This entry collects volume per atom and density of states near the Fermi level for 18 crystals of space group P-6m2 that contain nitrogen. None of the values is measured: I calculated all of them in VASP with PBE.

| crystal | volume per atom (Å³) | DOS within 0.2 eV of the Fermi level (states/eV per atom) |
|---|---|---|
| ScV2BrN2 | 13.19 | 0.758 |
| ScHfN2F | 13.38 | 0.297 |
| ZrRuN2 | 11.16 | 0.725 |
| Nb3AlN4 | 10.50 | 0.044 |
| TiNb2CN2 | 10.79 | 0.705 |
| VWN2 | 9.54 | 0.494 |
| Zr2NCl | 15.21 | 0.370 |
| VW4N5 | 10.06 | 0.459 |
| Nb3MoN4 | 10.75 | 0.280 |
| CrMo3N4 | 9.60 | 0.550 |
| Zr2TaNbN4 | 11.37 | 0.394 |
| La2VMoN4 | 12.53 | 0.408 |
| HfNb2VN4 | 10.58 | 0.268 |
| TaRuN2 | 10.73 | 0.941 |
| W2MoN3 | 10.35 | 0.550 |
| Nb3SiC2N2 | 10.60 | 0.337 |
| Nb4VN5 | 10.68 | 0.135 |
| Zr3MoN4 | 11.57 | 0.580 |

I find no clear connection between volume per atom and density of states near the Fermi level among these crystals. Among the crystals that contain tungsten, 3 in all, the volume per atom averages 9.98 Å³. The remaining crystals average 11.51 Å³. The volume per atom hardly differs between Nb3AlN4 (10.50 Å³) and W2MoN3 (10.35 Å³), yet the density of states near the Fermi level does: 0.044 states/eV per atom against 0.550 states/eV per atom. I expect PBE to give slightly too large volumes and, as a result, slightly too low densities.